Mean nearest-neighbour distance and formation energy of crystals of three elements

For each of 8 crystals of three elements, the table shows the mean nearest-neighbour distance and formation energy. These figures were computed with LDA, using SIESTA.

```
crystal          mean nearest-neighbour distance (Å)  formation energy (eV/atom)
Si10GeSn (Cm)                                   2.37                        0.04
Ga2Ge3Te6 (R3m)                                 2.80                       -0.15
Ge4Te3Se (C2/m)                                 2.87                       -0.15
TiNbSi4 (F222)                                  2.52                       -0.68
Co3IrSi4 (Pm)                                   2.27                       -0.69
AlIrO4 (I4_1md)                                 1.87                       -2.15
NbAlO4 (C2/m)                                   1.85                       -3.23
ZrHfO4 (R-3m)                                   2.16                       -4.04
```

Crystals with a higher formation energy tend to have a larger mean nearest-neighbour distance as well. Not every crystal fits. Si10GeSn has the higher formation energy (0.04 eV/atom, against -0.15 eV/atom for Ga2Ge3Te6) but the smaller mean nearest-neighbour distance (2.37 Å, against 2.80 Å). The 3 crystals that contain oxygen have a mean formation energy of -3.14 eV/atom. For the others, the mean is -0.33 eV/atom. Among these crystals, Si10GeSn has the highest formation energy (0.04 eV/atom) and ZrHfO4 the lowest formation energy (-4.04 eV/atom).